PBEsol calculations in SIESTA gave the mean nearest-neighbour distance, density and Fermi velocity listed here for 6 crystals that contain selenium.

```
crystal	structure	mean nearest-neighbour distance (Å)	density (g/cm³)	mean Fermi velocity (×10⁵ m/s)
FeCuSe2	P3m1	2.36	5.5	1.904
CuSe	NiAs type	2.59	7.0	5.544
ZnNiSe2	R-3m	2.50	7.1	5.068
NiCuTeSe	R3m	2.53	7.8	5.146
HgSnTeSe	Pmm2	2.87	7.9	6.996
AuSbSe2	R3m	2.75	8.6	6.924
```

Of all entries, HgSnTeSe has the largest mean nearest-neighbour distance, at 2.87 Å, while FeCuSe2 has the smallest, at 2.36 Å. The order by mean nearest-neighbour distance matches the order by Fermi velocity without exception.